**Density of states near the Fermi level and work function of films with (001) faces from calculation**

Below are 6 films with (001) faces. For each one, VASP 6.6.1 calculations at the revPBE level give the density of states near the Fermi level and work function shown. All calculations use geometries relaxed beforehand with PBEsol.

```
crystal        crystal structure    film  DOS within 0.2 eV of the Fermi level (states/eV per atom)  work function (eV)
ZrN(001)               rock salt  18.2 Å                                                      0.315                 2.0
NiSi(001)                   Pnma  11.0 Å                                                      0.378                 4.3
Cu(001)                      fcc  10.7 Å                                                      0.290                 4.4
TiSi2(001)                  Cmcm   8.9 Å                                                      0.345                 4.4
CoPtSiGe(001)               P2_1  16.5 Å                                                      0.392                 4.9
IrO2(001)                   Pa-3   4.9 Å                                                      0.807                 5.3
```

Sort the table by work function, and the density of states near the Fermi level mostly increases along with it. Compare Cu(001) and NiSi(001): the work function is 4.4 eV for Cu(001) and 4.3 eV for NiSi(001), while the density of states near the Fermi level is 0.290 states/eV per atom and 0.378 states/eV per atom. So Cu(001) has the larger work function but a lower density of states near the Fermi level. IrO2(001) has the largest work function in the table, 5.3 eV, and ZrN(001) has the smallest, 2.0 eV.